Computed band gaps for a set of crystals that contain selenium

The table lists the band gaps of 10 crystals that contain selenium, calculated with MS2 in VASP. The crystal structures used here had been relaxed beforehand with PBE. The mean atomic mass listed in the table follows from the formula of each crystal rather than from the computed results.

| crystal | band gap (eV) | mean atomic mass (u) |
|---|---|---|
| Pb4SeS3 (R-3m) | 0.56 | 125.5 |
| Hg3SeS2 (P-3m1) | 0.00 | 124.1 |
| HgCdSe2 (P-4m2) | 0.00 | 117.7 |
| SnPb4SeS4 (Imm2) | 0.28 | 115.5 |
| BiSeCl (Pnma) | 1.72 | 107.8 |
| Cu2ZnSnSe4 (I-42m) | 0.00 | 78.4 |
| ZnSe (zinc blende) | 1.53 | 72.2 |
| VSe (NiAs type) | 0.00 | 65.0 |
| Ge2SeS (R-3m) | 0.00 | 64.1 |
| Zn2SeS (P-4m2) | 1.84 | 60.4 |

The average band gap differs between the 3 crystals that contain zinc (1.12 eV) and the rest of the table (0.37 eV). No clear relation between the band gap and the mean atomic mass is seen in this table.